This report covers 9 crystals of space group I4/mcm. Their volume per atom and density were obtained from PBE calculations carried out with VASP. Unlike the other columns, the mean atomic mass needs no calculation. It follows from the formula.

| crystal | volume per atom (Å³) | mean atomic mass (u) | density (g/cm³) |
|---|---|---|---|
| Sr | 59.09 | 88 | 2.46 |
| CsScCl3 | 27.98 | 57 | 3.37 |
| Li2Hg | 20.34 | 71 | 5.84 |
| CdSi2 | 19.66 | 56 | 4.75 |
| Ho2O | 18.01 | 115 | 10.63 |
| GaP2 | 16.66 | 44 | 4.38 |
| Ni2Ge | 12.71 | 63 | 8.28 |
| Na4TiO3 | 12.68 | 23 | 3.07 |
| Si2C | 11.49 | 23 | 3.29 |

Among these crystals, Si2C has the smallest volume per atom, 11.49 Å³, while Sr has the largest volume per atom, 59.09 Å³. The volume per atom and the mean atomic mass broadly move together here. Where the volume per atom is larger, the mean atomic mass is mostly higher too. An example that breaks the trend is CsScCl3, which has a larger volume per atom than Ho2O (27.98 Å³ and 18.01 Å³) but a mean atomic mass that is lower (57 u and 115 u). Another exception appears when CdSi2 is compared with Ni2Ge. Although CdSi2 has the larger volume per atom of the two (19.66 Å³ versus 12.71 Å³), its mean atomic mass of 56 u is lower than the value of 63 u found for Ni2Ge. The volume per atom of Ni2Ge (12.71 Å³) is very close to that of Na4TiO3 (12.68 Å³), while the mean atomic mass is clearly different: 63 u for Ni2Ge and 23 u for Na4TiO3.